Here we look at 10 single layers that contain tellurium. For each one, the mean nearest-neighbour distance and electron affinity were calculated with WC, using SIESTA 5.4.2.

```
crystal    mean nearest-neighbour distance (Å)  electron affinity (eV)
Ga4TeSeS2                                2.416                   3.692
Ga2TeS                                   2.445                   3.721
GeTe                                     2.739                   3.485
InTe                                     2.816                   3.735
BiSbTeSe2                                2.920                   4.912
MnBi2Te4                                 2.983                   3.959
GeBiSbTe4                                2.987                   4.142
BiSb5Te9                                 3.038                   4.281
CdBi2Te4                                 3.038                   4.436
PbBi2Te4                                 3.133                   4.422
```

The electron affinity ranges from 3.485 eV for GeTe up to 4.912 eV for BiSbTeSe2. There is a tendency here: the larger the electron affinity, the larger the mean nearest-neighbour distance. It does not hold for every pair.

Compared with BiSb5Te9, BiSbTeSe2 has the larger electron affinity (4.912 eV against 4.281 eV), yet its mean nearest-neighbour distance of 2.920 Å is smaller than the 3.038 Å of BiSb5Te9. Splitting the table in two is useful here: the 6 crystals that contain bismuth average 4.359 eV in electron affinity, and the others average 3.658 eV.